### Calculated maximum atomic spin moment and formation energy of crystals of three elements

We calculated the maximum atomic spin moment and formation energy of 8 crystals of three elements with PBE, using VASP 6.6.1, and collect the results here. The column with the mean atomic mass needs no calculation, since it follows from the formula.

```
crystal           max. spin moment of an atom (μB)  formation energy (eV/atom)  mean atomic mass (u)
Mn2HgSn2 (Cmce)                                3.3                       0.146                   110
MnCrO4 (Cmmm)                                  2.5                      −1.796                    28
La3Mn8B6 (Fmmm)                                2.1                      −0.215                    54
Ta2Fe7Mo4 (R-3m)                               1.5                      −0.108                    87
Fe9Cu3C5 (P-62m)                               1.4                       0.249                    44
HfCrSi (Pnma)                                  0.0                      −0.589                    86
LiCo6P4 (P-6m2)                                0.0                      −0.662                    44
Ni3AuGe6 (R-3m)                                0.0                      −0.170                    81
```

Knowing the formation energy of a crystal here tells you little about its maximum atomic spin moment.